### Point defects in crystals that contain tellurium: change in volume per atom and distance to the site's neighbours

The table lists change in volume per atom and distance to the site's neighbours for 18 point defects in crystals that contain tellurium. All values were calculated with PBE+D3(BJ) in GPAW 26.7.0.

```
crystal      crystal structure                                           defect  change in volume (%)  mean distance to neighbours (Å)
Sb2Te2Se                    Cm                                            25% I                 3.349                           3.2255
Al4TeSe2S                 P3m1                        I-doped, cell of 32 atoms                 1.350                           2.8527
Te                      P3_221  5.56% I, +1% biaxial strain in the (0001) plane                 0.598                           3.1713
Ga2TeSe                   P3m1                       Ge-doped, cell of 32 atoms                 0.247                           2.6647
Hf2TeSe2S                 P3m1                                           25% Cl                 0.082                           2.6787
Ga4TeSe2S                 P3m1                       Bi-doped, cell of 32 atoms                -0.206                           2.7302
NbWTe2S2                  P3m1                                           25% Bi                -0.368                           3.0951
SnTeS                     P3m1                                           25% Ga                -0.445                           2.8829
TiSnTeS3                  P3m1                       Sb-doped, cell of 24 atoms                -0.482                           2.8907
Bi3Te2Se                  P3m1                                            25% S                -0.600                           2.8207
Ga8Te2Se5S                P3m1                                         16.7% Br                -0.650                           2.6439
Pt4TeSe5S2                  Cm                                           25% As                -0.762                           2.5399
GaInTeSe                 P-6m2                       Hg-doped, cell of 32 atoms                -1.261                           2.8223
Ga3InTe2Se2               P3m1                                         12.5% As                -1.378                           2.4849
In4Te2SeS                 P3m1                        P-doped, cell of 32 atoms                -1.587                           2.5466
GaIn3TeSe3                P3m1                       As-doped, cell of 32 atoms                -1.754                           2.4545
VWTe2S2                   P3m1                                         12.5% Br                -1.874                           2.6009
Ti2TeSe2S                P-3m1                                            25% P                -3.063                           2.3859
```

The distance to the site's neighbours ranges from 2.3859 Å for Ti2TeSe2S with 25% P to 3.2255 Å for Sb2Te2Se with 25% I. Change in volume per atom and distance to the site's neighbours go together, as a rule. A larger change in volume per atom mostly comes with a larger distance to the site's neighbours. One exception is Ge-doped Ga2TeSe. Its change in volume per atom is larger than that of Sb-doped TiSnTeS3, 0.247 % against -0.482 %. Yet its distance to the site's neighbours is smaller, 2.6647 Å against 2.8907 Å. A further exception: I-doped Al4TeSe2S has a larger change in volume per atom than NbWTe2S2 with 25% Bi (1.350 % vs. -0.368 %), but its distance to the site's neighbours is smaller (2.8527 Å vs. 3.0951 Å). Split the table. The 13 crystals that contain selenium average 2.6808 Å in distance to the site's neighbours, the remaining ones 2.9282 Å.